## Calculated volume per atom and elastic constant C12 of crystals of space group P3m1

The volume per atom and elastic constant C12 of 13 crystals of space group P3m1 were calculated with PET-OMat-S in UPET 0.3.1, and the results are collected in the following table.

```json
[
  {"crystal": "ZnHgS2", "volume per atom (Å³)": 23.418, "C12 (GPa)": 42.16},
  {"crystal": "CrWP2", "volume per atom (Å³)": 13.552, "C12 (GPa)": 97.18},
  {"crystal": "LaScGaN3", "volume per atom (Å³)": 13.060, "C12 (GPa)": 180.57},
  {"crystal": "TaMoN", "volume per atom (Å³)": 12.993, "C12 (GPa)": 157.28},
  {"crystal": "FeNi2Ir3", "volume per atom (Å³)": 12.873, "C12 (GPa)": 176.59},
  {"crystal": "Ga3InN4", "volume per atom (Å³)": 12.806, "C12 (GPa)": 89.26},
  {"crystal": "Co2Ni2PdPt", "volume per atom (Å³)": 12.655, "C12 (GPa)": 140.82},
  {"crystal": "CrWPN", "volume per atom (Å³)": 11.364, "C12 (GPa)": 118.90},
  {"crystal": "HfWCN", "volume per atom (Å³)": 11.300, "C12 (GPa)": 153.69},
  {"crystal": "HfMoN2", "volume per atom (Å³)": 11.076, "C12 (GPa)": 122.57},
  {"crystal": "MnFe2Co7", "volume per atom (Å³)": 10.730, "C12 (GPa)": 69.31},
  {"crystal": "Al4InBN6", "volume per atom (Å³)": 10.726, "C12 (GPa)": 477.21},
  {"crystal": "TiV2MoN4", "volume per atom (Å³)": 9.273, "C12 (GPa)": 144.51}
]
```

Sorting the crystals by elastic constant C12 leaves the volume per atom scattered, so within this table the two are not clearly related. The elastic constant C12 is highest for Al4InBN6, at 477.21 GPa, and lowest for ZnHgS2, at 42.16 GPa.